**Calculated Young's modulus, elastic constant C13 and elastic constant C12 of crystals that contain germanium**

The table lists the Young's modulus, elastic constant C13 and elastic constant C12 of 16 crystals that contain germanium, as calculated with MACE-MPA-0 in MACE 0.3.16.

```json
[
  {"crystal": "VIrRuGe", "structure": "P4mm", "Young's modulus (GPa)": 187, "C13 (GPa)": 194, "C12 (GPa)": 142},
  {"crystal": "Si5Ge5C2", "structure": "P3m1", "Young's modulus (GPa)": 88, "C13 (GPa)": 62, "C12 (GPa)": 61},
  {"crystal": "Si3Ge5C2", "structure": "R3m", "Young's modulus (GPa)": 88, "C13 (GPa)": 46, "C12 (GPa)": 59},
  {"crystal": "TiNbSiGeO8", "structure": "I-4m2", "Young's modulus (GPa)": 195, "C13 (GPa)": 135, "C12 (GPa)": 87},
  {"crystal": "Ge3As4", "structure": "P31c", "Young's modulus (GPa)": 39, "C13 (GPa)": 24, "C12 (GPa)": 32},
  {"crystal": "NiMoGe", "structure": "I4mm", "Young's modulus (GPa)": 88, "C13 (GPa)": 169, "C12 (GPa)": 154},
  {"crystal": "TaNi6SiGe", "structure": "P-6", "Young's modulus (GPa)": 146, "C13 (GPa)": 139, "C12 (GPa)": 171},
  {"crystal": "In2CdGeSb4", "structure": "I-42m", "Young's modulus (GPa)": 43, "C13 (GPa)": 35, "C12 (GPa)": 37},
  {"crystal": "CdGeN2", "structure": "I-42d", "Young's modulus (GPa)": 165, "C13 (GPa)": 121, "C12 (GPa)": 120},
  {"crystal": "VCoGe", "structure": "P6_3/mmc", "Young's modulus (GPa)": 151, "C13 (GPa)": 112, "C12 (GPa)": 211},
  {"crystal": "Si2GeSnC2", "structure": "P3m1", "Young's modulus (GPa)": 94, "C13 (GPa)": 73, "C12 (GPa)": 75},
  {"crystal": "Ru3Ge", "structure": "P6_3/mmc", "Young's modulus (GPa)": 165, "C13 (GPa)": 212, "C12 (GPa)": 233},
  {"crystal": "Ba2ZrGeO6", "structure": "P4/mmm", "Young's modulus (GPa)": 226, "C13 (GPa)": 90, "C12 (GPa)": 78},
  {"crystal": "In2CdGeAs4", "structure": "I-42m", "Young's modulus (GPa)": 54, "C13 (GPa)": 44, "C12 (GPa)": 46},
  {"crystal": "LaNbGe2O8", "structure": "I-4m2", "Young's modulus (GPa)": 144, "C13 (GPa)": 121, "C12 (GPa)": 53},
  {"crystal": "ScTaGeO", "structure": "P-6m2", "Young's modulus (GPa)": 143, "C13 (GPa)": 123, "C12 (GPa)": 104}
]
```

In general, the Young's modulus is higher where the elastic constant C13 is higher. NiMoGe and Ba2ZrGeO6 go against this. Although the elastic constant C13 of NiMoGe (169 GPa) is higher than that of Ba2ZrGeO6 (90 GPa), a lower Young's modulus is obtained for NiMoGe: 88 GPa against 226 GPa.